# Computed volume per atom and band gap of crystals that contain oxygen

This table covers 15 crystals that contain oxygen. Their volume per atom and band gap were obtained from calculations with r2SCAN in the unnamed plane-wave code.

```
crystal              volume per atom (Å³)  band gap (eV)
Ga3O4 (Fd-3m)                        10.9            0.0
LaLuTi2O6 (I-42m)                    11.7            0.0
BaSrPb2O6 (P4/mmm)                   15.5            0.0
CdNiO2 (P3m1)                        13.6            0.0
ZnCd5O6 (R32)                        14.7            0.2
Ag2BiO3 (Pnn2)                       15.2            1.0
Nb2O5 (I4/mmm)                       18.8            1.4
K2TaNbO6 (Imm2)                      12.8            2.5
HfTiO4 (I-4m2)                       12.7            2.6
HfSnO4 (P-3m1)                       29.4            3.0
ZrHfGe2O8 (C222)                     12.3            3.7
Ba2SrZr3O9 (P4/mmm)                  14.7            3.8
BaAl2O4 (P6_322)                     14.9            4.5
LuTaO4 (C2/c)                        11.8            4.6
TaGaO4 (C2/m)                        12.4            4.7
```

Knowing the volume per atom of one of these crystals gives little indication of its band gap. The mean volume per atom is 18.1 Å³ for the 3 crystals that contain hafnium and 13.9 Å³ for all other crystals in the table.